**Electron affinity and band gap across films with (100) faces**

So what we're looking at is electron affinity and band gap for 7 films with (100) faces, all calculated with LDA in SIESTA 5.4.2. Just so it's clear, the relaxation of the structures was done earlier, with PBEsol.

\begin{tabular}{lrrrr}
\hline
crystal & crystal structure & film & electron affinity (eV) & band gap (eV) \\
\hline
MgCdF4(100) & Cmmm & 13.9 Å & 5.547 & 2.9 \\
MgGeN2(100) & Pna2\_1 & 13.7 Å & 3.512 & 1.4 \\
ZnGeN2(100) & Pna2\_1 & 10.9 Å & 4.486 & 1.2 \\
Si5Ge(100) & I-4m2 & 7.8 Å, H-capped & 3.632 & 1.1 \\
WO3(100) & P4/ncc & 13.2 Å & 7.701 & 1.0 \\
Mg2SiSnN4(100) & I-4 & 4.7 Å & 3.715 & 0.9 \\
Na2CdSnTe4(100) & I-42m & 12.3 Å & 4.840 & 0.7 \\
\hline
\end{tabular}

For electron affinity and band gap, there's no clear pattern across the table. The band gap spans from 0.7 eV for Na2CdSnTe4(100) up to 2.9 eV for MgCdF4(100).